## Calculated minimum direct gaps for crystals that contain oxygen

The values in the following table are the minimum direct gaps of 13 crystals that contain oxygen. I obtained them from MGGAC calculations carried out in VASP 6.6.1. The structures used here had been relaxed beforehand with HSE06, not with the method of the calculations themselves. Mean atomic masses are taken from the formula of each crystal. They are not calculated results.

\begin{tabular}{lrr}
\hline
crystal & minimum direct gap (eV) & mean atomic mass (u) \\
\hline
TiO2 (Pnma) & 3.310 & 26.6 \\
CaTiO3 (I4/mcm) & 3.002 & 27.2 \\
ZnGeO3 (R-3) & 3.735 & 37.2 \\
Nb2O5 (C2/m) & 3.600 & 38.0 \\
Lu3Si5N9O (Pbcm) & 3.886 & 44.9 \\
Cd4SiGeO8 (P2/m) & 1.711 & 48.5 \\
SnO2 (rutile) & 2.397 & 50.2 \\
YTaO4 (P2/c) & 5.176 & 55.6 \\
LaCuO2 (R-3m) & 2.824 & 58.6 \\
BaSnO3 (cubic perovskite) & 2.821 & 60.8 \\
Ba2YTaO6 (C2/m) & 4.302 & 64.1 \\
BaSrO2 (P-3m1) & 3.400 & 64.2 \\
Ba2LaTaO6 (C2/m) & 4.401 & 69.1 \\
\hline
\end{tabular}

I find the largest minimum direct gap for YTaO4 and the smallest for Cd4SiGeO8, at 5.176 eV and 1.711 eV respectively. In this table the minimum direct gap and the mean atomic mass show no clear relation. Among the crystals that contain tantalum, 3 in all, the minimum direct gap averages 4.626 eV. The remaining crystals average 3.069 eV.